We calculated Fermi velocities for 6 crystals of space group R-3m with AM05, running Quantum ESPRESSO 7.5. The values follow. Relaxation of the structures was done earlier, with PBEsol. Mean atomic masses come from the formulas, not from the calculations.

```json
[
  {"crystal": "In2SbP", "mean atomic mass (u)": 95.6, "mean Fermi velocity (×10⁵ m/s)": 8.12},
  {"crystal": "WMo3", "mean atomic mass (u)": 117.9, "mean Fermi velocity (×10⁵ m/s)": 7.64},
  {"crystal": "NbMo3", "mean atomic mass (u)": 95.2, "mean Fermi velocity (×10⁵ m/s)": 7.49},
  {"crystal": "CoPtO2", "mean atomic mass (u)": 71.5, "mean Fermi velocity (×10⁵ m/s)": 6.49},
  {"crystal": "NiPd", "mean atomic mass (u)": 82.6, "mean Fermi velocity (×10⁵ m/s)": 2.92},
  {"crystal": "FeCo", "mean atomic mass (u)": 57.4, "mean Fermi velocity (×10⁵ m/s)": 2.87}
]
```

Of all entries, In2SbP has the highest Fermi velocity (8.12 ×10⁵ m/s) and FeCo the lowest (2.87 ×10⁵ m/s). Broadly, mean atomic mass rises with Fermi velocity.

An exception is In2SbP. Its Fermi velocity, 8.12 ×10⁵ m/s, is higher than that of WMo3, 7.64 ×10⁵ m/s, but its mean atomic mass, 95.6 u, is lower than the 117.9 u of WMo3. For NiPd and FeCo the Fermi velocities are nearly equal, 2.92 ×10⁵ m/s and 2.87 ×10⁵ m/s, while the mean atomic masses differ clearly, 82.6 u and 57.4 u.